Minimum direct gaps in a set of crystals of space group P3m1 that contain nitrogen

The table below lists the minimum direct gaps of 10 crystals of space group P3m1 that contain nitrogen, calculated with HSEsol in VASP. Structural relaxation had been performed separately, with PBE, before the values reported here were computed. The column for mean atomic mass requires no calculation, since it is determined by the chemical formula.

```
crystal    mean atomic mass (u)  minimum direct gap (eV)
Al2PN                        25                    0.178
MgSnN2                       43                    0.539
ZnIn6GeN8                    59                    0.560
GaIn3N4                      59                    0.805
TiCdSbN                      74                    1.379
GaInBN3                      40                    1.832
ZnSiN2                       30                    1.857
YGaN2                        47                    2.118
Y3GaN4                       49                    2.134
AlGa2N3                      35                    3.391
```

The minimum direct gap ranges from 0.178 eV for Al2PN to 3.391 eV for AlGa2N3. Comparing the columns for minimum direct gap and mean atomic mass reveals no consistent trend. Separating out the 5 crystals that contain gallium gives a mean minimum direct gap of 2.056 eV for this subset and 0.903 eV for the others.